Calculated maximum atomic spin moment and density of states near the Fermi level of point defects in crystals that contain platinum

Below are PBEsol values of maximum atomic spin moment and density of states near the Fermi level for 15 point defects in crystals that contain platinum, all calculated with the unnamed plane-wave code.

\begin{tabular}{lrrrr}
\hline
crystal & crystal structure & defect & max. spin moment of an atom (μB) & DOS within 0.4 eV of the Fermi level (states/eV per atom) \\
\hline
Co2NiPt & Pmmm & C interstitial, cell of 33 atoms & 1.784 & 1.1 \\
HfCoPt6 & P4/mmm & Ga-doped, cell of 32 atoms & 2.159 & 0.9 \\
MnPt3 & Cu3Au type & Pd-doped, cell of 32 atoms & 3.784 & 0.9 \\
MnFe2Ni6Pt3 & Pmm2 & 16.7\% Li & 3.352 & 0.8 \\
MnPt8 & I4/mmm & Pt vacancy (next to 2 Mn and 10 Pt), cell of 26 atoms & 3.617 & 1.1 \\
MnPtSn & half-Heusler & 25\% Ir & 3.557 & 0.7 \\
Co2Cu4Pt & R3m & 25\% Ag, −3.6\% biaxial strain in the (0001) plane & 1.699 & 0.7 \\
NiPt3 & Cu3Au type & Mn-doped, cell of 32 atoms & 3.506 & 1.4 \\
Fe9CoPt2 & P2/m & Pt-on-Fe antisite (site 3 of 6), cell of 24 atoms & 2.777 & 0.9 \\
AlPt & P2\_13 & Mn-doped, cell of 32 atoms & 3.226 & 0.2 \\
Co3Ni3Pt2 & Pmmm & 16.7\% Pd & 1.879 & 1.2 \\
FeNiPt2 & P4/mmm & Pt-on-Fe antisite, cell of 32 atoms & 3.161 & 1.0 \\
Fe6CoPt & R-3m & Fe-on-Pt antisite, cell of 32 atoms & 2.737 & 0.8 \\
Mn2Ni3Pt3 & P4mm & Mn-on-Ni antisite (next to 4 Mn, 6 Ni and 2 Pt), cell of 32 atoms & 3.427 & 1.0 \\
Al4CoNiPt2 & Amm2 & Fe-doped, +1.5\% biaxial strain in the (001) plane, cell of 32 atoms & 0.789 & 0.5 \\
\hline
\end{tabular}

Values of maximum atomic spin moment range from 0.789 μB for Fe-doped Al4CoNiPt2 to 3.784 μB for Pd-doped MnPt3. Compared across the table, maximum atomic spin moment and density of states near the Fermi level follow no evident pattern. The mean maximum atomic spin moment is 1.975 μB among the 7 crystals that contain cobalt and 3.454 μB among the rest.